For 7 crystals of space group R-3m that contain silver, the density of states near the Fermi level and Fermi velocity were computed with FLEUR using PBEsol. The values are collected in the table below. For the structures themselves, a prior relaxation with r2SCAN was used. As for the mean atomic mass, it follows from the formula alone and is not a product of the calculations.

| crystal | DOS within 0.2 eV of the Fermi level (states/eV per atom) | mean atomic mass (u) | mean Fermi velocity (×10⁵ m/s) |
|---|---|---|---|
| InAg | 0.370 | 111 | 11.5 |
| Ag | 0.284 | 108 | 12.9 |
| AgAuO2 | 0.455 | 84 | 3.2 |
| NiAgO2 | 0.582 | 50 | 2.4 |
| CuAg | 0.291 | 86 | 12.0 |
| AgSn | 0.338 | 113 | 12.5 |
| InAgSe2 | 0.344 | 95 | 4.1 |

- The density of states near the Fermi level ranges from 0.284 states/eV per atom for Ag to 0.582 states/eV per atom for NiAgO2.
- The table shows a general tendency for the density of states near the Fermi level to decrease with increasing Fermi velocity, even if individual crystals depart from it.
- A comparison of InAg with InAgSe2 runs the other way. With 11.5 ×10⁵ m/s against 4.1 ×10⁵ m/s, the Fermi velocity of InAg is higher, while its density of states near the Fermi level, 0.370 states/eV per atom against 0.344 states/eV per atom, is higher.